Below are 11 crystals that contain oxygen. The band gap on the k-point mesh, maximum atomic spin moment and volume per atom in the table come from PBE+U calculations run in VASP 6.6.1. Zero stands for any gap under 0.1 eV. The mean atomic mass is not a calculated result. It follows directly from the chemical formula.

\begin{tabular}{lrrrrr}
\hline
crystal & structure & gap on the k-point mesh (eV) & max. spin moment of an atom (μB) & volume per atom (Å³) & mean atomic mass (u) \\
\hline
K3Mn2O4 & Fddd & 0.0 & 4.30 & 17.21 & 32.4 \\
BaGd2PbO5 & P4/mbm & 0.6 & 6.84 & 16.83 & 82.1 \\
BaSr2V2O8 & R-3m & 3.8 & 0.00 & 15.16 & 41.7 \\
V3Sn2O9 & Cc & 1.3 & 1.05 & 14.75 & 38.2 \\
Ba3Co2Si4O14 & C2 & 1.5 & 3.04 & 13.78 & 37.7 \\
Ba2Sr2V3O10 & Fmm2 & 0.4 & 1.00 & 13.39 & 44.9 \\
Mn4CrGaO7 & P6\_3/mmc & 0.6 & 4.56 & 12.68 & 34.9 \\
RbV8O16 & P-1 & 0.3 & 1.49 & 12.28 & 30.0 \\
Ni2SnPbO7 & Ima2 & 0.0 & 1.39 & 11.61 & 50.5 \\
LiV7O12 & C2/m & 0.7 & 1.90 & 10.62 & 27.8 \\
Li2Mn3AlO8 & P2/c & 0.6 & 3.90 & 10.09 & 23.8 \\
\hline
\end{tabular}

Of all entries, BaGd2PbO5 has the largest maximum atomic spin moment (6.84 μB), while the maximum atomic spin moment of BaSr2V2O8 is smallest (0.00 μB). I could not find a consistent link between the mean atomic mass and the maximum atomic spin moment in these data. For the 5 crystals that contain vanadium, the mean maximum atomic spin moment comes to 1.09 μB, compared with 4.00 μB for all other entries.